Calculated effective hole mass, density, effective electron mass and formation energy of crystals that contain arsenic

Calculations with PBE in the unnamed plane-wave code provided the effective hole mass, density, effective electron mass and formation energy of the 11 crystals that contain arsenic in the table.

| crystal | structure | hole mass (mₑ) | density (g/cm³) | electron mass (mₑ) | formation energy (eV/atom) |
|---|---|---|---|---|---|
| Ca3BAsO3 | P6_3/mmc | 0.73 | 3.1 | 0.267 | -2.3853 |
| Al3As2P | P3m1 | 0.27 | 3.2 | 0.332 | -0.5312 |
| Al4SbAs2P | R3m | 0.26 | 3.5 | 0.342 | -0.4031 |
| Al4GaAs4P | R3m | 0.21 | 3.7 | 0.100 | -0.4843 |
| Al5InSbAs3P2 | P1 | 0.27 | 3.7 | 0.144 | -0.4154 |
| Al5Sb2As3 | R3m | 0.21 | 3.8 | 0.092 | -0.3264 |
| Ga4In4AsP7 | Pm | 0.13 | 4.5 | 0.054 | -0.3109 |
| Al3In3Sb2As3P | P31m | 0.10 | 4.6 | 0.040 | -0.2717 |
| Al3Ga4InAs8 | P3m1 | 0.09 | 4.6 | 0.036 | -0.3715 |
| BaCdAsF | P4/nmm | 0.37 | 6.0 | 0.249 | -1.8737 |
| Na2TaAsO6 | R-3 | 2.24 | 6.0 | 0.443 | -1.9793 |

Of the crystals in the table, Al3In3Sb2As3P has the highest formation energy (-0.2717 eV/atom) and Ca3BAsO3 the lowest formation energy (-2.3853 eV/atom). With some exceptions, the crystals with a larger effective hole mass are those with a lower formation energy. Compared with Al3Ga4InAs8, Ga4In4AsP7 has a larger effective hole mass (0.13 mₑ against 0.09 mₑ) and nevertheless a higher formation energy (-0.3109 eV/atom against -0.3715 eV/atom).